We run PBE calculations in GPAW on 14 crystals that contain carbon and collect their densities of states near the Fermi level in the table below. We take the crystal structures as relaxed beforehand with PBEsol, and compute everything here on top of them. The mean atomic mass in the table doesn't come from the calculations. We get it straight from the formula.

| crystal | mean atomic mass (u) | DOS within 0.2 eV of the Fermi level (states/eV per atom) |
|---|---|---|
| Ta2V3C5 (P-6m2) | 57 | 0.964 |
| Fe6GeSnC2 (P4/mmm) | 55 | 0.799 |
| ZrWC2 (P-6m2) | 75 | 0.637 |
| TiMoC (P3m1) | 52 | 0.629 |
| Ti2VC2N (I4mm) | 31 | 0.426 |
| Ti4AlSbC2 (P-6m2) | 46 | 0.417 |
| BaPd2SeC (P4mm) | 88 | 0.364 |
| HfTi2CN2 (Imm2) | 52 | 0.362 |
| Ti4CN3 (Cmmm) | 31 | 0.358 |
| TaSiC2 (P6_3mc) | 58 | 0.343 |
| TiTaC2 (P4/mmm) | 63 | 0.293 |
| Si3Ge2PbC2 (Cm) | 58 | 0.253 |
| GePbB2C (Ima2) | 63 | 0.185 |
| Si3GeSnC3 (Cm) | 39 | 0.063 |

Of all these crystals, Si3GeSnC3 shows the lowest density of states near the Fermi level at 0.063 states/eV per atom, while Ta2V3C5 reaches 0.964 states/eV per atom, the highest density of states near the Fermi level here. In this table, density of states near the Fermi level and mean atomic mass don't track each other in any clear way. For ZrWC2 we find a density of states near the Fermi level of 0.637 states/eV per atom and a mean atomic mass of 75 u. For TiMoC the density of states near the Fermi level is about the same, 0.629 states/eV per atom, but the mean atomic mass is clearly different, 52 u. If we split the table, the 3 crystals that contain silicon average 0.220 states/eV per atom in density of states near the Fermi level, while the rest average 0.494 states/eV per atom.